This brief covers 9 crystals that contain oxygen. The band gaps in the table come from my RPBE calculations in GPAW. The crystal structures were relaxed beforehand with PBEsol. Unlike the other columns, the mean atomic mass follows from the formula alone.

| crystal | mean atomic mass (u) | band gap (eV) |
|---|---|---|
| WSnO4 (I4_1md) | 61 | 0.000 |
| LaYNb2O8 (C2) | 45 | 3.630 |
| Sr2NbGaO6 (Fm-3m) | 43 | 3.438 |
| NbMoO5 (Amm2) | 38 | 0.000 |
| Y2AlGaO6 (P-6m2) | 37 | 3.134 |
| TiGe3O6 (P4/mmm) | 36 | 1.962 |
| ZrTiO4 (P2_1/m) | 34 | 2.949 |
| Si2GeSnO8 (C2) | 31 | 3.590 |
| MgZnO2 (Pmn2_1) | 30 | 1.928 |

In this table, the band gap and the mean atomic mass show no clear relation. These calculations do not show whether every one of these crystals can be made, and some exist only on paper.